**Calculated change in volume per atom, density of states near the Fermi level and substitution energy of zirconium-doped crystals**

What follows is a table of change in volume per atom, density of states near the Fermi level and substitution energy for 8 zirconium-doped crystals, computed with VASP at the PBEsol level.

| crystal | crystal structure | defect | change in volume (%) | DOS within 0.4 eV of the Fermi level (states/eV per atom) | substitution energy (eV) |
|---|---|---|---|---|---|
| TaN | P-62m | Zr-doped, cell of 36 atoms | 0.5 | 0.09 | -0.9 |
| NaCu2 | cubic Laves | Zr-doped, cell of 24 atoms | -0.5 | 0.38 | -0.4 |
| InAuTe2 | P3m1 | Zr-doped, cell of 36 atoms | -0.2 | 0.29 | -0.2 |
| TiNbH4 | R-3m | Zr-doped, cell of 24 atoms | 3.3 | 0.38 | -0.1 |
| NbCo3 | Cu3Au type | Zr-doped, cell of 32 atoms | 0.8 | 1.10 | 0.1 |
| TaCo3 | Cu3Au type | Zr-doped, cell of 32 atoms | 0.8 | 1.12 | 0.4 |
| TiMo | CsCl type | Zr-doped, cell of 32 atoms | 1.2 | 1.45 | 0.4 |
| SrAg2 | Imma | Zr-doped, cell of 24 atoms | -3.2 | 0.56 | 2.0 |

As a rule, though not without exceptions, the crystals whose substitution energy is higher are also those whose density of states near the Fermi level is higher. Set against Zr-doped TaCo3, Zr-doped SrAg2 breaks the pattern: with 2.0 eV its substitution energy is higher than the 0.4 eV of Zr-doped TaCo3, but with 0.56 states/eV per atom its density of states near the Fermi level is lower than the 1.12 states/eV per atom of Zr-doped TaCo3. Among the crystals listed, the highest density of states near the Fermi level belongs to Zr-doped TiMo (1.45 states/eV per atom) and the lowest density of states near the Fermi level to Zr-doped TaN (0.09 states/eV per atom). All defects are neutral, and their energies refer to atoms exchanged with the pure elements.